### Crystals of the NiAs type: density of states near the Fermi level and Fermi velocity

Calculations with PBEsol in FLEUR MaX-R8.1 were carried out for 9 crystals of the NiAs type. The table lists the resulting density of states near the Fermi level and Fermi velocity. Structural relaxation had been done separately, with r2SCAN. The mean atomic mass column was taken from the formula, not from the calculations.

```
crystal,mean atomic mass (u),DOS within 0.2 eV of the Fermi level (states/eV per atom),mean Fermi velocity (×10⁵ m/s)
CuPt,129.31,1.27,2.63
NbTe,110.25,0.77,4.32
TiS,39.96,0.64,2.73
MnSb,88.35,0.56,4.97
SiSn,73.40,0.51,10.51
AgSn,113.29,0.37,11.42
AuSn,157.84,0.33,11.39
CuSn,91.13,0.32,11.22
YSb,105.33,0.20,4.99
```

Crystals with a higher Fermi velocity generally had a lower density of states near the Fermi level. AgSn and YSb went against this trend. AgSn had the higher Fermi velocity of the two (11.42 ×10⁵ m/s against 4.99 ×10⁵ m/s), yet its density of states near the Fermi level was higher: 0.37 states/eV per atom against 0.20 states/eV per atom.